### Crystals of space group P-3m1: elastic constant C33, formation energy, elastic constant C11 and density

Each row of the table is one of 18 crystals of space group P-3m1, and the columns give the elastic constant C33, formation energy, elastic constant C11 and density. These numbers were not measured but calculated, with MACE-MPA-0 in MACE.

| crystal | C33 (GPa) | formation energy (eV/atom) | C11 (GPa) | density (g/cm³) |
|---|---|---|---|---|
| K2BaS2 | 35.2 | −1.426 | 40.70 | 2.8 |
| BaMg2Bi2 | 46.6 | −0.614 | 64.54 | 5.8 |
| Sn3Se2S | 65.5 | −0.423 | 74.67 | 5.6 |
| LaSi2Ge2 | 86.5 | −0.234 | 76.21 | 5.2 |
| AlAuSe2 | 115.5 | −0.270 | 78.29 | 7.7 |
| Na3Bi2PS6 | 58.6 | −0.596 | 87.40 | 4.3 |
| La3Sb2S | 82.1 | −1.552 | 91.90 | 6.0 |
| SrCd2P2 | 85.4 | −0.608 | 104.75 | 5.1 |
| LaAl2BiO6 | 279.6 | −2.661 | 112.56 | 6.2 |
| SrNbAl2O6 | 306.6 | −2.760 | 163.60 | 4.5 |
| Y3C2I | 120.7 | −0.712 | 172.27 | 5.4 |
| ZnCu2SiO4 | 280.0 | −1.201 | 188.63 | 5.4 |
| Ba3ZrTi2O9 | 284.5 | −3.271 | 285.86 | 5.9 |
| LuY2N3 | 338.1 | −1.797 | 324.34 | 7.6 |
| Zr3HfV2N6 | 453.0 | −1.195 | 382.26 | 7.8 |
| YSc5N6 | 408.1 | −1.895 | 386.30 | 4.6 |
| HfTi2N3 | 422.1 | −1.784 | 454.31 | 8.5 |
| HfW3Mo2N6 | 782.7 | −0.430 | 588.16 | 13.5 |

In this table, a higher elastic constant C33 mostly comes with a higher elastic constant C11. We should read this as a tendency, since not every pair of crystals follows it. One exception is given by LaSi2Ge2 and Na3Bi2PS6, with values of elastic constant C33 of 86.5 GPa and 58.6 GPa and values of elastic constant C11 of 76.21 GPa and 87.40 GPa. Here the crystal with the higher elastic constant C33, LaSi2Ge2, has the lower elastic constant C11. The crystal with the highest elastic constant C11 is HfW3Mo2N6 (588.16 GPa), and the one with the lowest elastic constant C11 is K2BaS2 (40.70 GPa). We can split the table into two groups. The 3 crystals that contain hafnium have an average elastic constant C11 of 474.91 GPa, and the other crystals average 150.13 GPa.